## Calculated densities of states near the Fermi level of crystals of space group Fm-3m

The table lists the densities of states near the Fermi level of 13 crystals of space group Fm-3m, calculated with PBE in GPAW 26.7.0. The geometries were not optimised in these runs but taken from relaxations performed with PBEsol. The values of mean atomic mass derive from the composition, not from the calculations.

```json
[
  {"crystal": "YH3", "DOS within 0.2 eV of the Fermi level (states/eV per atom)": 0.080, "mean atomic mass (u)": 23},
  {"crystal": "K3CoF6", "DOS within 0.2 eV of the Fermi level (states/eV per atom)": 0.756, "mean atomic mass (u)": 29},
  {"crystal": "AlBiH6", "DOS within 0.2 eV of the Fermi level (states/eV per atom)": 0.092, "mean atomic mass (u)": 30},
  {"crystal": "K2AgRuF6", "DOS within 0.2 eV of the Fermi level (states/eV per atom)": 0.762, "mean atomic mass (u)": 40},
  {"crystal": "Sr2CuAsO6", "DOS within 0.2 eV of the Fermi level (states/eV per atom)": 0.522, "mean atomic mass (u)": 41},
  {"crystal": "Sr2CuBiO6", "DOS within 0.2 eV of the Fermi level (states/eV per atom)": 0.257, "mean atomic mass (u)": 54},
  {"crystal": "SrRu2PbO6", "DOS within 0.2 eV of the Fermi level (states/eV per atom)": 0.465, "mean atomic mass (u)": 59},
  {"crystal": "Ba2CaOsO6", "DOS within 0.2 eV of the Fermi level (states/eV per atom)": 0.483, "mean atomic mass (u)": 60},
  {"crystal": "Ba2SrIrO6", "DOS within 0.2 eV of the Fermi level (states/eV per atom)": 0.279, "mean atomic mass (u)": 65},
  {"crystal": "Ba2TaRuO6", "DOS within 0.2 eV of the Fermi level (states/eV per atom)": 0.345, "mean atomic mass (u)": 65},
  {"crystal": "Li3WBr6", "DOS within 0.2 eV of the Fermi level (states/eV per atom)": 0.910, "mean atomic mass (u)": 68},
  {"crystal": "SrSnBi2O6", "DOS within 0.2 eV of the Fermi level (states/eV per atom)": 0.155, "mean atomic mass (u)": 72},
  {"crystal": "ZnHg3", "DOS within 0.2 eV of the Fermi level (states/eV per atom)": 0.302, "mean atomic mass (u)": 167}
]
```

Of all entries, the density of states near the Fermi level is highest for Li3WBr6, at 0.910 states/eV per atom, and lowest for YH3, at 0.080 states/eV per atom. No clear relation between density of states near the Fermi level and mean atomic mass is evident in this table. Of the crystals listed, 3 contain bismuth. Their mean density of states near the Fermi level is 0.168 states/eV per atom, while that of the others is 0.490 states/eV per atom.